# Data on crystals that contain arsenic: volume per atom, minimum direct gap and density

Calculations with PBEsol+D3(BJ) in SIESTA provided the volume per atom, minimum direct gap and density for the 20 crystals that contain arsenic in the following table. No calculation is needed for the mean atomic mass, which is determined by the formula.

| crystal | volume per atom (Å³) | mean atomic mass (u) | minimum direct gap (eV) | density (g/cm³) |
|---|---|---|---|---|
| LiZnAs (half-Heusler) | 16.3 | 49.1 | 0.941 | 5.00 |
| Al2BAs3 (I-4m2) | 19.4 | 48.3 | 0.976 | 4.12 |
| Ga5As2P3 (I-4m2) | 20.9 | 59.1 | 1.295 | 4.69 |
| Ga2AsP (R3m) | 21.2 | 61.3 | 1.143 | 4.80 |
| Al2AsP (R3m) | 21.4 | 40.0 | 2.139 | 3.09 |
| Ga3As2P (Imm2) | 21.6 | 65.0 | 1.062 | 4.99 |
| AlGa2As2P (I-4m2) | 21.7 | 57.9 | 1.488 | 4.43 |
| AlGa6As5P2 (Cm) | 21.8 | 63.0 | 1.160 | 4.80 |
| Al5As4P (R3m) | 22.2 | 46.6 | 2.097 | 3.48 |
| Ga3AlAs4 (I-42m) | 22.5 | 67.0 | 1.028 | 4.95 |
| Al3Ga2As5 (I-4m2) | 22.7 | 59.5 | 1.264 | 4.36 |
| AlAs (wurtzite) | 22.7 | 51.0 | 1.873 | 3.73 |
| AlGa2SbAs2 (I-4m2) | 24.4 | 73.0 | 0.422 | 4.96 |
| Ga4Sb2AsP (Pm) | 24.5 | 78.5 | 0.257 | 5.33 |
| Al4GaSb2As3 (I-4m2) | 24.9 | 64.6 | 0.734 | 4.31 |
| AlIn2As3 (P3m1) | 26.1 | 80.2 | 0.343 | 5.11 |
| In7As3P4 (Cm) | 26.2 | 82.3 | 0.375 | 5.22 |
| In5As2P3 (I-4m2) | 26.2 | 81.7 | 0.345 | 5.17 |
| In5As2P3 (R3m) | 26.2 | 81.7 | 0.285 | 5.17 |
| Al3Sb2As (I-4m2) | 26.6 | 66.6 | 0.988 | 4.15 |

There is a tendency for the mean atomic mass to be higher where the density is higher. For LiZnAs and Al3Sb2As, the tendency is reversed. Although LiZnAs has the higher density (5.00 g/cm³ against 4.15 g/cm³), its mean atomic mass of 49.1 u is lower than that of Al3Sb2As, 66.6 u.

Why is Al3Sb2As less dense than LiZnAs despite heavier atoms? Each atom of Al3Sb2As takes up 26.6 Å³, against 16.3 Å³ in LiZnAs, and that accounts for the difference. At 5.33 g/cm³, the density of Ga4Sb2AsP is the highest in the table, while Al2AsP has the lowest, 3.09 g/cm³. The 12 crystals that contain aluminium have a mean density of 4.29 g/cm³, while the others average 5.05 g/cm³. A calculated result does not mean that a crystal can be made. Some entries here exist only on paper.